**Computed bulk modulus, band gap, maximum zone-centre phonon frequency without LO shift and Young's modulus for a set of crystals that contain potassium**

For 14 crystals that contain potassium, the bulk modulus, band gap, maximum zone-centre phonon frequency without LO shift and Young's modulus were computed with PBEsol. The program used was VASP. The table summarises the results.

| crystal | structure | bulk modulus (GPa) | band gap (eV) | max. phonon at Γ, no LO shift (cm⁻¹) | Young's modulus (GPa) |
|---|---|---|---|---|---|
| KAl2Ga | F-43m | 38.68 | 0.00 | 232.49 | 13.99 |
| K2CuBr4 | P4/mmm | 11.12 | 0.00 | 232.44 | 16.80 |
| K3Sb | Fm-3m | 14.50 | 0.81 | 116.42 | 19.09 |
| CsKCdSe2 | P-4m2 | 26.27 | 0.84 | 144.04 | 23.84 |
| K2S | antifluorite | 20.01 | 2.34 | 166.21 | 25.77 |
| K3Na2Cl5 | Immm | 21.02 | 4.93 | 203.07 | 28.56 |
| K2PdF4 | P4/mmm | 23.75 | 1.36 | 532.80 | 33.13 |
| KCdSb | P4/nmm | 24.82 | 0.00 | 143.86 | 33.52 |
| K2GeF6 | P-3m1 | 30.07 | 6.02 | 581.82 | 33.74 |
| KF | rock salt | 33.88 | 6.13 | 184.43 | 46.47 |
| KCaF3 | cubic perovskite | 53.29 | 6.22 | 428.53 | 68.73 |
| KYF4 | R-3m | 54.54 | 7.21 | 450.00 | 75.09 |
| KMgH3 | cubic perovskite | 37.11 | 2.37 | 1212.58 | 77.71 |
| KMgBO3 | P6_3/mmc | 107.81 | 4.08 | 1183.49 | 117.40 |

The Young's modulus ranges from 13.99 GPa for KAl2Ga to 117.40 GPa for KMgBO3. In most cases, a crystal whose Young's modulus is higher also has a band gap that is larger. The tendency does not hold for every pair. Compare KCdSb and CsKCdSe2: KCdSb has the higher Young's modulus (33.52 GPa against 23.84 GPa), while its band gap is smaller (0.00 eV against 0.84 eV). One more exception can be observed. Here KMgH3 shows a higher Young's modulus than K2GeF6, with 77.71 GPa against 33.74 GPa, while the band gap of KMgH3 (2.37 eV) is smaller than that of K2GeF6 (6.02 eV). Although KCdSb and K2GeF6 have almost equal Young's modulus, 33.52 GPa and 33.74 GPa, their values of band gap are clearly different, 0.00 eV and 6.02 eV. One should keep in mind that PBEsol usually underestimates band gaps compared with measurement.